The table below lists the minimum direct gaps of 11 crystals of space group P3_121, calculated with PBEsol in GPAW 26.7.0. These calculations start from structures that had already been relaxed with PBE. The calculations do not produce the mean atomic mass, which is determined by the formula of each crystal.

| crystal | minimum direct gap (eV) | mean atomic mass (u) |
|---|---|---|
| BeF2 | 8.2 | 15.7 |
| BeH2 | 7.6 | 3.7 |
| BeCl2 | 6.3 | 26.6 |
| SiO2 | 5.9 | 20.0 |
| BeBr2 | 4.8 | 56.3 |
| GaPO4 | 4.5 | 27.4 |
| TiO2 | 3.2 | 26.6 |
| GeO2 | 3.2 | 34.9 |
| GaAsO4 | 3.1 | 34.8 |
| SnO2 | 1.9 | 50.2 |
| GaBiO4 | 1.0 | 57.1 |

The mean atomic mass and the minimum direct gap broadly move in opposite directions: crystals with a higher mean atomic mass mostly show a smaller minimum direct gap. The tendency does not hold for BeBr2 and GaAsO4. The mean atomic mass is 56.3 u for BeBr2 and 34.8 u for GaAsO4, while the minimum direct gap is 4.8 eV and 3.1 eV respectively, so the minimum direct gap of BeBr2 is larger.